Calculated volume per atom and density for crystals of space group F-43m

Here are calculated values for 8 crystals of space group F-43m, covering volume per atom and density, obtained with PBE using VASP. The mean atomic mass column comes straight from the chemical formula rather than from the calculations.

| crystal | mean atomic mass (u) | volume per atom (Å³) | density (g/cm³) |
|---|---|---|---|
| GaSb5P | 101.36 | 37.0 | 4.5 |
| Zr4C | 75.38 | 24.7 | 5.1 |
| Ge | 72.63 | 23.9 | 5.1 |
| SrAl5 | 37.09 | 21.2 | 2.9 |
| ZrHfGe4 | 93.37 | 18.9 | 8.2 |
| Ga2GeO5 | 36.51 | 17.1 | 3.6 |
| Be2Se | 32.33 | 14.2 | 3.8 |
| MgZnO4 | 25.61 | 10.1 | 4.2 |

Looking at the volume per atom, the extremes are GaSb5P at 37.0 Å³ and MgZnO4 at 10.1 Å³. Crystals with a larger volume per atom tend to have a higher mean atomic mass as well, though the trend is not strict. The trend breaks for Ge relative to ZrHfGe4, where a larger volume per atom (23.9 Å³ rather than 18.9 Å³) comes with a mean atomic mass that is lower, namely 72.63 u rather than 93.37 u.